Using the unnamed code with r2SCAN+rVV10, we computed the volume per atom, density, formation energy and band gap of 7 crystals of space group Immm that contain oxygen. The results are listed in the table.

| crystal | volume per atom (Å³) | density (g/cm³) | formation energy (eV/atom) | band gap (eV) |
|---|---|---|---|---|
| Mg2NiO3 | 9.112 | 4.7 | −2.4269 | 3.0 |
| Mg2ZnO3 | 9.367 | 4.8 | −2.5486 | 3.6 |
| Si3GeSn4O16 | 9.991 | 6.1 | −2.2057 | 2.7 |
| SiGeSn2O8 | 10.205 | 6.3 | −2.1025 | 2.4 |
| Ir3SnO8 | 10.930 | 10.4 | −1.1655 | 0.0 |
| HfVSn2O8 | 11.587 | 7.1 | −2.5545 | 0.7 |
| Ba2CuO3 | 16.777 | 6.4 | −2.2458 | 0.0 |

The density ranged from 4.7 g/cm³ for Mg2NiO3 to 10.4 g/cm³ for Ir3SnO8. When the crystals were compared, those with a higher density mostly had a smaller band gap. This did not hold for Mg2ZnO3 and Mg2NiO3. The density of Mg2ZnO3 was higher, 4.8 g/cm³ against 4.7 g/cm³, yet its band gap was larger, 3.6 eV against 3.0 eV. For SiGeSn2O8 and Ba2CuO3, the density was nearly equal, 6.3 g/cm³ against 6.4 g/cm³, yet the band gap differed clearly, 2.4 eV against 0.0 eV. The 4 crystals that contain tin had a mean density of 7.5 g/cm³, while the mean for the remaining crystals was 5.3 g/cm³.